## Films that contain oxygen, calculated electron affinity, band gap and ionisation energy

We calculated the electron affinity, band gap and ionisation energy of 7 films that contain oxygen with N12-SX, using VASP 6.6.1. The results are collected in the table. Before these calculations, all structures had already been relaxed with HSE06.

| crystal | crystal structure | film | electron affinity (eV) | band gap (eV) | ionisation energy (eV) |
|---|---|---|---|---|---|
| RbReO4(001) | I4_1/a | 13.0 Å | 2.7 | 6.015 | 8.713 |
| LaTaO4(110) | Cmc2_1 | 11.4 Å | 1.1 | 5.546 | 6.613 |
| Sc6TeO12(11-20) | R-3 | 9.2 Å | 1.5 | 4.659 | 6.175 |
| MgVO3(110) | Cmcm | 4.7 Å | 2.2 | 3.440 | 5.642 |
| AlCuO2(10-10) | P6_3/mmc | 7.4 Å | 2.3 | 2.799 | 5.144 |
| LaZnPO(100) | P4/nmm | 10.0 Å | 2.4 | 1.699 | 4.062 |
| Mg4VO5(001) | I4/m | 6.4 Å | 1.2 | 1.343 | 2.590 |

Sorted by ionisation energy, the crystals stood in exactly the same order as sorted by band gap, without exception. RbReO4(001) came out with the largest band gap, 6.015 eV, while Mg4VO5(001) had the smallest band gap, 1.343 eV.